Collected here are the gap between filled and empty levels, outward shift of the neighbours and defect formation energy of 15 point defects in crystals that contain aluminium. None of the values is taken from experiment, since each was obtained in a PBE calculation with VASP 6.6.1.

| crystal | crystal structure | defect | gap between filled and empty levels (eV) | mean outward shift of neighbours (Å) | defect formation energy (eV) |
|---|---|---|---|---|---|
| Al2SbAs | P-4m2 | Al vacancy (next to 4 As), cell of 31 atoms | 0.0 | −0.1 | 3.372 |
| LaScAl2O6 | Imm2 | Sc vacancy, cell of 39 atoms | 0.0 | 0.3 | 11.250 |
| Al3GaSb2P2 | P-4m2 | P-on-Al antisite (next to 2 P and 2 Sb), cell of 32 atoms | 0.0 | 0.0 | 2.078 |
| AlGaSbAs | R3m | As vacancy, cell of 27 atoms | 0.0 | −0.2 | 2.947 |
| Al3GaO6 | R3 | Al vacancy (site 1 of 3), cell of 39 atoms | 0.0 | 0.2 | 11.693 |
| AlGa3InSb5 | Imm2 | Ga vacancy (site 1 of 3), cell of 29 atoms | 0.0 | −0.3 | 2.227 |
| Al5AsP4 | I-4 | As vacancy, cell of 39 atoms | 0.0 | −0.2 | 4.228 |
| Al2GaInN4 | I-4 | Al vacancy (site 1 of 2), cell of 31 atoms | 0.2 | 0.2 | 8.869 |
| Sc3AlN4 | C2/m | Al-on-Sc antisite (site 1 of 2), cell of 32 atoms | 0.5 | −0.1 | 1.694 |
| Al3Ga2InAs6 | Cm | In-on-Al antisite (site 3 of 3), cell of 24 atoms | 0.6 | 0.1 | 0.655 |
| Al4Ga3As7 | R3m | Al-on-Ga antisite (site 1 of 3), cell of 42 atoms | 0.9 | 0.0 | −0.276 |
| GaAlP2 | P-4m2 | Al-on-Ga antisite (site 1 of 2), cell of 24 atoms | 1.6 | 0.0 | −0.399 |
| AlInO3 | R3c | Al-on-In antisite, cell of 40 atoms | 2.4 | −0.2 | −3.108 |
| Al2GaBN4 | Fmm2 | Ga-on-Al antisite (site 1 of 2), cell of 32 atoms | 2.9 | 0.1 | 1.861 |
| ScAlGa2O6 | R3 | Al-on-Sc antisite, cell of 40 atoms | 3.6 | −0.1 | 1.298 |

The gap between filled and empty levels and the defect formation energy broadly move in opposite directions, so that crystals whose gap between filled and empty levels is larger usually have a lower defect formation energy. An exception to the trend appears when the Al vacancy in Al2GaInN4 is compared with the P-on-Al antisite in Al3GaSb2P2. The gap between filled and empty levels of the Al vacancy in Al2GaInN4, 0.2 eV, is larger than that of the P-on-Al antisite in Al3GaSb2P2, 0.0 eV, and still its defect formation energy is higher, 8.869 eV against 2.078 eV. In the results for the Ga-on-Al antisite in Al2GaBN4 and the In-on-Al antisite in Al3Ga2InAs6, the expected ordering is broken once more, as the defect formation energy of the Ga-on-Al antisite in Al2GaBN4, 1.861 eV, is higher than the 0.655 eV of the In-on-Al antisite in Al3Ga2InAs6, even though the Ga-on-Al antisite in Al2GaBN4 has the larger gap between filled and empty levels, with 2.9 eV compared with 0.6 eV.